For 8 crystals of space group F-43m, the table gives the Poisson's ratio, mean nearest-neighbour distance, elastic constant C12 and elastic constant C11 as calculated with MACE-MPA-0+D3(BJ) using MACE.

| crystal | Poisson's ratio | mean nearest-neighbour distance (Å) | C12 (GPa) | C11 (GPa) |
|---|---|---|---|---|
| ZnAl4CdO8 | 0.319 | 1.94 | 159.1 | 245.61 |
| ZnIn4CdO8 | 0.342 | 2.14 | 114.3 | 182.53 |
| ZnGa4CdO8 | 0.337 | 2.01 | 142.7 | 210.53 |
| ZnSO4 | 0.433 | 1.55 | 63.3 | 73.55 |
| AlInBi2 | 0.397 | 2.80 | 37.9 | 48.01 |
| ZrSiO4 | 0.430 | 1.69 | 93.4 | 112.76 |
| Mg4TiSiO8 | 0.264 | 1.84 | 111.3 | 282.41 |
| Zn4SiSnO8 | 0.373 | 1.89 | 149.3 | 206.06 |

Of the crystals listed, ZnSO4 has the highest Poisson's ratio, at 0.433, and Mg4TiSiO8 the lowest, at 0.264. As a rule, the elastic constant C11 is lower where the Poisson's ratio is higher, with some exceptions. Compared with AlInBi2, ZnSO4 has the higher Poisson's ratio (0.433 against 0.397) and still the higher elastic constant C11 (73.55 GPa against 48.01 GPa).